Calculations with PET-MAD-S 1.6, performed in UPET, provide the mean nearest-neighbour distance and minimum optical phonon frequency of 12 crystals of three elements, which are shown in the table.

| crystal | mean nearest-neighbour distance (Å) | min. optical phonon at Γ (cm⁻¹) |
|---|---|---|
| K2Mg3Ga3 (R3m) | 3.089 | 62.2 |
| Y4Sb2Te3 (P-43m) | 3.020 | 38.5 |
| TaNbSb2 (Imm2) | 2.797 | 101.4 |
| MgCdS2 (P4/mmm) | 2.671 | 89.8 |
| Ta2NbGe6 (C222) | 2.655 | 112.5 |
| InIrP (half-Heusler) | 2.624 | 126.2 |
| AlCu2Ag (Imm2) | 2.619 | 72.5 |
| Cu2BrCl (Amm2) | 2.540 | -35.9 |
| Zn4PbS5 (I-4m2) | 2.394 | -32.9 |
| HgHF (half-Heusler) | 2.354 | -377.5 |
| Al2GaCl9 (P-3m1) | 2.331 | -88.5 |
| HfMoS5 (I4mm) | 2.287 | -63.4 |

Among the crystals in the table, InIrP has the highest minimum optical phonon frequency, at 126.2 cm⁻¹, and HgHF the lowest, at -377.5 cm⁻¹. The minimum optical phonon frequency and the mean nearest-neighbour distance tend to rise together: most crystals with a higher minimum optical phonon frequency also have a larger mean nearest-neighbour distance. A case that does not fit is that of InIrP and K2Mg3Ga3. The minimum optical phonon frequency is 126.2 cm⁻¹ for InIrP and 62.2 cm⁻¹ for K2Mg3Ga3, and the mean nearest-neighbour distance is 2.624 Å and 3.089 Å, so the crystal with the higher minimum optical phonon frequency here has the smaller mean nearest-neighbour distance.

In the table of phonon frequencies, a negative value stands for an imaginary frequency. An imaginary frequency means that the structure is not stable in this form.